# Effective hole mass and band gap in a set of crystals of three elements

Below are the effective hole mass and band gap of 7 crystals of three elements. They were calculated with PBEsol. The program was VASP 6.6.1. Unlike the other columns, the mean atomic mass does not come from the calculations. It is read off the formula.

| crystal | structure | hole mass (mₑ) | band gap (eV) | mean atomic mass (u) |
|---|---|---|---|---|
| Al2B3N5 | R3m | 1.01 | 2.6 | 16 |
| ScInN2 | Pmmn | 0.57 | 1.7 | 47 |
| Zn3BeO4 | P3m1 | 0.70 | 1.2 | 34 |
| B4As3P | P-43m | 0.25 | 1.1 | 37 |
| Cd5S4O | I-4m2 | 0.24 | 0.6 | 71 |
| Mg4PbS5 | I4/mmm | 0.10 | 0.5 | 46 |
| Os4Si3Ge | R3 | 1.09 | 0.4 | 115 |

As a rule, a higher mean atomic mass goes with a smaller band gap in this table. Compare ScInN2 with B4As3P. The mean atomic mass is higher for ScInN2 (47 u against 37 u). The band gap is larger for ScInN2 (1.7 eV against 1.1 eV). This runs against the tendency. Al2B3N5 has the largest band gap in the table, at 2.6 eV. Os4Si3Ge has the smallest, at 0.4 eV.